## Calculated Debye temperatures for crystals that contain zinc

The following table gives Debye temperatures for 11 crystals that contain zinc, as calculated by SevenNet at the SevenNet-0 level. Unlike the other columns, mean atomic mass does not come from the calculations but from the formula.

| crystal | structure | elastic Debye temperature (K) | mean atomic mass (u) |
|---|---|---|---|
| MgZn2CdTe4 | Cm | 165.87 | 97.2 |
| ZnCd2TeSe2 | Imm2 | 169.84 | 96.0 |
| Zn2TeSe | Pmn2_1 | 196.89 | 84.3 |
| RbZn2BCl2O3 | R32 | 226.76 | 38.4 |
| MnZn4 | Im-3m | 288.98 | 63.3 |
| Mg6ZnSe7 | R-3m | 303.91 | 54.6 |
| MgZn2CdO4 | P3m1 | 351.10 | 41.4 |
| Zn2Ga2CdGeO8 | Cm | 365.70 | 41.7 |
| Mg4ZnNi3O8 | P-6m2 | 435.22 | 29.2 |
| Mg3ZnS2O2 | Cmmm | 563.01 | 29.3 |
| ZnSiO3 | Pnma | 757.25 | 28.3 |

A higher mean atomic mass mostly goes with a lower Debye temperature. The tendency does not hold for Mg6ZnSe7 compared with RbZn2BCl2O3. Although Mg6ZnSe7 has the higher mean atomic mass (54.6 u, against 38.4 u for RbZn2BCl2O3), its Debye temperature of 303.91 K is higher than the 226.76 K of RbZn2BCl2O3. The highest Debye temperature in the table is that of ZnSiO3 (757.25 K), the lowest that of MgZn2CdTe4 (165.87 K). Crystals that contain tellurium (3 entries) have a mean Debye temperature of 177.53 K, the others one of 411.49 K. Not all of these crystals are necessarily makeable. The calculations do not address this, and some crystals exist only on paper.